For 7 crystals of four elements, the band gap and effective electron mass were calculated with WC. The calculations were performed with ABINIT, and the results are collected in the table. The crystal structures were relaxed beforehand with PBEsol. Unlike the other columns, the mean atomic mass is not obtained from the calculations but from the formula of each crystal.

```
crystal,band gap (eV),mean atomic mass (u),electron mass (mₑ)
AlAgSeS (I2_12_12_1),1.440,61,0.2
Y2ScGaN4 (P4mm),0.297,44,0.2
HfSnPb2O6 (P4/mmm),2.403,81,0.3
AlGaAsP (Pmm2),1.120,51,0.3
Ba2ZrSnO6 (P4/mmm),3.281,58,0.4
CaHfSO2 (P4/mmm),2.146,57,0.4
ZrTiPb2O6 (R3m),2.583,65,1.2
```

The band gap is largest for Ba2ZrSnO6 (3.281 eV) and smallest for Y2ScGaN4 (0.297 eV). Where the band gap is larger, the effective electron mass is mostly larger too. Counter to this tendency, the effective electron mass of AlAgSeS (0.2 mₑ) is smaller than that of AlGaAsP (0.3 mₑ), even though the band gap of AlAgSeS is larger (1.440 eV vs 1.120 eV). When the crystals are divided according to whether they contain oxygen, the mean band gap is 2.603 eV for the 4 that do and 0.952 eV for those that do not.

It should be kept in mind that these calculations give no indication of whether all of the crystals can be prepared. Some of them exist only on paper.